The table below gives the bulk modulus, density and mean nearest-neighbour distance of 9 crystals that contain selenium, calculated with LDA in CP2K. Mean atomic masses are taken from the formulae and do not come from the calculations.

| crystal | bulk modulus (GPa) | density (g/cm³) | mean atomic mass (u) | mean nearest-neighbour distance (Å) |
|---|---|---|---|---|
| ZrSeS (P3m1) | 40.65 | 5.005 | 67 | 2.570 |
| Sb2TeSeS (P2/m) | 46.66 | 6.070 | 96 | 2.798 |
| GeSn2Se4 (C2/m) | 50.77 | 6.000 | 89 | 2.722 |
| SnPb3TeSe2S (Pmmm) | 57.52 | 8.070 | 132 | 2.952 |
| Hg2SeS (P3m1) | 60.02 | 8.047 | 128 | 2.553 |
| Pb2SeS (P4/mmm) | 61.53 | 8.448 | 131 | 2.954 |
| Zn4TeSe3 (Pmm2) | 66.59 | 5.619 | 78 | 2.444 |
| SeS (P4/mmm) | 93.23 | 4.895 | 56 | 2.650 |
| NiSe (rock salt) | 144.31 | 7.991 | 69 | 2.427 |

The density ranges from 4.895 g/cm³ for SeS to 8.448 g/cm³ for Pb2SeS. There is a general tendency for a higher density to be accompanied by a higher mean atomic mass. One departure from the tendency involves NiSe and GeSn2Se4. Although NiSe has the higher density of the two, at 7.991 g/cm³ against 6.000 g/cm³, its mean atomic mass of 69 u is lower than the 89 u of GeSn2Se4. GeSn2Se4 is less dense than NiSe even though its atoms weigh more on average. Each atom occupies more space (24.7 Å³ compared with 14.3 Å³), and as density is the mean atomic mass over the volume per atom, this is what decides it. A nearly identical density need not mean a similar mean atomic mass, as Hg2SeS (8.047 g/cm³, 128 u) and NiSe (7.991 g/cm³, 69 u) show.